The table below lists the lattice parameter a, formation energy and lattice parameter b of 12 crystals of space group F222, calculated with PBEsol in CP2K.

```
crystal     a (Å)  formation energy (eV/atom)   b (Å)
HfSiO4      5.073                       −2.98  10.639
ZrSiO4      5.097                       −2.91  10.771
TiSiO4      4.966                       −2.83  10.211
SnSiO4      5.209                       −1.86  10.049
SiCO4       4.190                       −1.69   8.789
TiNbSi4     4.800                       −0.67   8.295
TiTaSi4     4.789                       −0.64   8.274
ZrTiSi2Ge2  5.061                       −0.55   8.636
TiNbSi2Ge2  4.924                       −0.50   8.495
TiNbGe4     5.044                       −0.44   8.675
TiVSi2Ge2   4.810                       −0.42   8.298
TiWSi2Ge2   4.810                       −0.29   8.642
```

At the top of the lattice parameter a range sits SnSiO4 with 5.209 Å. At the bottom is SiCO4 with 4.190 Å. By and large, lattice parameter b increases along with lattice parameter a across these crystals. Against the tendency, TiNbSi2Ge2 shows a larger lattice parameter a than SiCO4 (4.924 Å vs. 4.190 Å), while its lattice parameter b is smaller (8.495 Å vs. 8.789 Å). Lattice parameter a is not monotonic along the series TiSiO4 4.966 Å, ZrSiO4 5.097 Å, HfSiO4 5.073 Å, although only a single element moves down its group.